## Exercise: comparing surface energy and work function across films with (101) faces

The values in the table are not measured but calculated: surface energy and work function for 15 films with (101) faces, obtained with PBE in Quantum ESPRESSO 7.5.

| crystal | crystal structure | film | surface energy (J/m²) | work function (eV) |
|---|---|---|---|---|
| Zr2Al(101) | I4/mcm | 12.7 Å | 1.64 | 3.6 |
| BaCo2As2(101) | I4/mmm | 7.6 Å | 0.79 | 3.7 |
| HfWO4(101) | P4/mmm | 5.8 Å | 0.91 | 3.8 |
| ZrH(101) | P4_2/mmc | 10.9 Å | 1.52 | 3.9 |
| Sn(101) | I4_1/amd | 5.7 Å | 0.31 | 3.9 |
| HfNbO4(101) | P4/mmm | 8.7 Å | 0.85 | 3.9 |
| In2Ag(101) | I4/mcm | 4.5 Å | 0.51 | 4.0 |
| W2B(101) | I4/mcm | 3.6 Å | 3.23 | 4.0 |
| Al2Cu(101) | I4/mcm | 3.8 Å | 1.14 | 4.4 |
| CaCo2Ge2(101) | I4/mmm | 3.7 Å | 1.40 | 4.7 |
| PtSi4(101) | P4/nbm | 5.4 Å | 0.78 | 4.8 |
| Co2NiSi6(101) | I4/mmm | 11.1 Å | 1.57 | 4.9 |
| FeNi(101) | P4/mmm | 16.5 Å | 2.16 | 4.9 |
| Pt2Si(101) | I4/mmm | 9.9 Å | 1.25 | 4.9 |
| NiRuSi4(101) | P4/mmm | 12.8 Å | 0.97 | 5.0 |

In this set, no crystal has a surface energy above that of W2B(101) (3.23 J/m²), and none has one below that of Sn(101) (0.31 J/m²). For this set, the surface energy and the work function appear to be unrelated. Look at BaCo2As2(101) (surface energy 0.79 J/m², work function 3.7 eV) and PtSi4(101) (surface energy 0.78 J/m², work function 4.8 eV): close in the one, clearly apart in the other.